Computed volume per atom, density and lattice parameter c for crystals of the NiAs type

The table lists the volume per atom, density and lattice parameter c of 8 crystals of the NiAs type, calculated with RPBE in VASP. The mean atomic mass comes from the formula, not from the calculations.

```json
[
  {"crystal": "TaN", "volume per atom (Å³)": 11.1, "density (g/cm³)": 14.6, "c (Å)": 5.948, "mean atomic mass (u)": 97.5},
  {"crystal": "HfN", "volume per atom (Å³)": 11.9, "density (g/cm³)": 13.4, "c (Å)": 5.470, "mean atomic mass (u)": 96.2},
  {"crystal": "MoN", "volume per atom (Å³)": 10.2, "density (g/cm³)": 8.9, "c (Å)": 5.714, "mean atomic mass (u)": 55.0},
  {"crystal": "GaN", "volume per atom (Å³)": 10.2, "density (g/cm³)": 6.8, "c (Å)": 5.139, "mean atomic mass (u)": 41.9},
  {"crystal": "CrN", "volume per atom (Å³)": 8.3, "density (g/cm³)": 6.6, "c (Å)": 5.165, "mean atomic mass (u)": 33.0},
  {"crystal": "ZrGe", "volume per atom (Å³)": 22.1, "density (g/cm³)": 6.2, "c (Å)": 6.878, "mean atomic mass (u)": 81.9},
  {"crystal": "TiN", "volume per atom (Å³)": 9.8, "density (g/cm³)": 5.2, "c (Å)": 5.161, "mean atomic mass (u)": 30.9},
  {"crystal": "SiC", "volume per atom (Å³)": 8.6, "density (g/cm³)": 3.9, "c (Å)": 4.767, "mean atomic mass (u)": 20.0}
]
```

The lattice parameter c of ZrGe, 6.878 Å, is the largest in the table, and that of SiC, 4.767 Å, is the smallest. A larger lattice parameter c mostly goes with a higher mean atomic mass. A counterexample is MoN, whose lattice parameter c of 5.714 Å is larger than the 5.470 Å of HfN, while its mean atomic mass, 55.0 u, is lower than the 96.2 u found for HfN.